For 11 crystals that contain mercury, we calculated the volume per atom, formation energy and density with PBE, using Quantum ESPRESSO, and gathered the results in the table. The mean atomic mass is not a calculated result. It follows directly from each crystal's formula.

| crystal | structure | mean atomic mass (u) | volume per atom (Å³) | formation energy (eV/atom) | density (g/cm³) |
|---|---|---|---|---|---|
| CaIn10Hg | P6/mmm | 116 | 30.16 | 0.01 | 6.4 |
| SrLa4HgSe8 | I-4 | 105 | 27.41 | -1.72 | 6.4 |
| CdHg4Te5 | I-4m2 | 155 | 36.94 | -0.22 | 7.0 |
| Hg2AsBr | P3m1 | 139 | 29.16 | -0.06 | 7.9 |
| Zn3HgO4 | P3m1 | 58 | 13.62 | -1.06 | 7.0 |
| CdHgS2 | P-4m2 | 94 | 26.55 | -0.38 | 5.9 |
| MgHg4O5 | R3m | 91 | 16.99 | -0.61 | 8.9 |
| Hg4Te3Se | P-43m | 158 | 35.41 | -0.15 | 7.4 |
| MgHgSe2 | R3m | 96 | 28.77 | -0.71 | 5.5 |
| NiCuHg2 | P4/mmm | 131 | 16.20 | 0.21 | 13.4 |
| Cd3HgS4 | P3m1 | 83 | 26.37 | -0.51 | 5.2 |

Crystals with a larger volume per atom tend to have a higher mean atomic mass as well, though not in every case. Not every crystal fits. CdHgS2 has a volume per atom of 26.55 Å³ and NiCuHg2 one of 16.20 Å³, so the volume per atom of CdHgS2 is larger. Yet the mean atomic mass of CdHgS2 is lower: 94 u against 131 u. A similar volume per atom does not guarantee a similar mean atomic mass. Hg2AsBr and MgHgSe2 are close in volume per atom (29.16 Å³ and 28.77 Å³) yet differ clearly in mean atomic mass (139 u and 96 u).